# Crystals of space group Pmmm that contain platinum compared by Fermi velocity, formation energy and lattice parameter c

The table below lists the Fermi velocity, formation energy and lattice parameter c of 7 crystals of space group Pmmm that contain platinum, as calculated with AM05 in VASP.

| crystal | mean Fermi velocity (×10⁵ m/s) | formation energy (eV/atom) | c (Å) |
|---|---|---|---|
| MnNiPdPt | 3.0 | -0.200 | 3.8064 |
| AlNiAgPt | 4.0 | -0.415 | 3.9699 |
| AlAgPtRh | 3.5 | -0.400 | 4.0249 |
| AlCuAgPt | 7.0 | -0.373 | 4.0835 |
| TiPtSi2 | 4.4 | -0.697 | 4.1070 |
| NbPtSi2 | 5.0 | -0.590 | 4.2257 |
| CuPt3 | 2.7 | -0.054 | 5.4058 |

The largest lattice parameter c in the table belongs to CuPt3, at 5.4058 Å, and the smallest to MnNiPdPt, at 3.8064 Å. In this table, Fermi velocity and lattice parameter c show no clear relation to each other.